Computed density of states near the Fermi level and work function for films with (110) faces

I calculated the density of states near the Fermi level and work function of 8 films with (110) faces with r2SCAN+rVV10 in VASP 6.6.1 and list the results in the table below. The geometries come from an earlier relaxation with r2SCAN, not from the method used for the properties.

| crystal | crystal structure | film | DOS within 0.2 eV of the Fermi level (states/eV per atom) | work function (eV) |
|---|---|---|---|---|
| Cr2In(110) | I4/mmm | 4.3 Å | 0.8 | 4.88 |
| NiPdSi2(110) | Pmm2 | 9.1 Å | 0.2 | 4.84 |
| NbAlRu2(110) | P4/mmm | 6.5 Å | 0.7 | 4.75 |
| TiFe(110) | CsCl type | 16.5 Å | 0.5 | 4.61 |
| PtSn4(110) | Ccce | 5.6 Å | 0.4 | 4.52 |
| TaC(110) | zinc blende | 13.6 Å | 0.3 | 4.16 |
| ScZn(110) | CsCl type | 14.0 Å | 1.0 | 4.00 |
| ZrTiCN(110) | P4/mmm | 11.2 Å | 0.4 | 3.11 |

At the upper end of the density of states near the Fermi level values lies ScZn(110) with 1.0 states/eV per atom. At the lower end lies NiPdSi2(110) with 0.2 states/eV per atom. In these data, knowing the density of states near the Fermi level of a crystal says little about its work function.